## Calculated gap between filled and empty levels, distance to the site's neighbours and change in volume per atom of point defects in crystals that contain oxygen

The 10 point defects in crystals that contain oxygen below are listed with their gap between filled and empty levels, distance to the site's neighbours and change in volume per atom, computed by r2SCAN in the unnamed plane-wave code.

```
crystal  crystal structure                      defect  gap between filled and empty levels (eV)  mean distance to neighbours (Å)  change in volume (%)
CaSiO3    cubic perovskite  Se-doped, cell of 40 atoms                                     3.145                           2.1758                   6.4
Sr2SnO4               Cmce   P-doped, cell of 28 atoms                                     0.515                           2.5170                   5.8
BaO              NiAs type                    6.25% Br                                     0.000                           3.0788                   4.8
ZnO               wurtzite                    5.56% Te                                     0.454                           2.3362                   3.5
TiO2                  Pbcn   N-doped, cell of 24 atoms                                     1.479                           2.0171                   1.1
CdSnO3                 R-3  Sb-doped, cell of 40 atoms                                     0.000                           2.0195                   0.9
Y2Sc4O9                 R3                     11.1% N                                     1.519                           2.3565                   0.8
ScNbO4                P2/c   V-doped, cell of 48 atoms                                     2.970                           1.9242                  -1.1
In2O3                  R3m  Ge-doped, cell of 35 atoms                                     0.000                           1.8599                  -1.8
SiSn6O8              F-43m                    16.7% Ge                                     1.879                           1.8688                  -2.2
```

The distance to the site's neighbours does not follow the gap between filled and empty levels in any consistent way here.